**Calculated mean nearest-neighbour distance and maximum zone-centre phonon frequency without LO shift for crystals of two elements**

The table below lists the mean nearest-neighbour distance and maximum zone-centre phonon frequency without LO shift of 16 crystals of two elements, all calculated with PBE+D2 in Quantum ESPRESSO 7.5.

| crystal | structure | mean nearest-neighbour distance (Å) | max. phonon at Γ, no LO shift (cm⁻¹) |
|---|---|---|---|
| ScAl3 | Cu3Au type | 2.90 | 314.6 |
| MgCl2 | R-3m | 2.51 | 340.7 |
| AlNi | CsCl type | 2.48 | 301.5 |
| Li2Te | antifluorite | 2.79 | 363.6 |
| TiN | rock salt | 2.12 | 508.4 |
| Mg4N | Pm-3m | 2.34 | 453.0 |
| ZrN | rock salt | 2.30 | 474.8 |
| Li2Se | antifluorite | 2.59 | 371.1 |
| Rb2Te | antifluorite | 3.66 | 106.4 |
| Si5Ge3 | P-43m | 2.36 | 479.2 |
| MgO | rock salt | 2.10 | 395.8 |
| NiGe | CsCl type | 2.54 | 147.0 |
| Rb2S | antifluorite | 3.33 | 170.2 |
| AlN | rock salt | 2.02 | 460.7 |
| GaP | wurtzite | 2.34 | 378.4 |
| AlN | wurtzite | 1.90 | 721.7 |

Crystals with a higher maximum zone-centre phonon frequency without LO shift mostly have a smaller mean nearest-neighbour distance. Si5Ge3 and MgO depart from this pattern. The maximum zone-centre phonon frequency without LO shift is higher for Si5Ge3 (479.2 cm⁻¹) than for MgO (395.8 cm⁻¹), yet the mean nearest-neighbour distance of Si5Ge3, at 2.36 Å, is larger than the 2.10 Å found for MgO. Rb2Te comes out with the largest mean nearest-neighbour distance in the table, 3.66 Å, while AlN (wurtzite) has the smallest, 1.90 Å.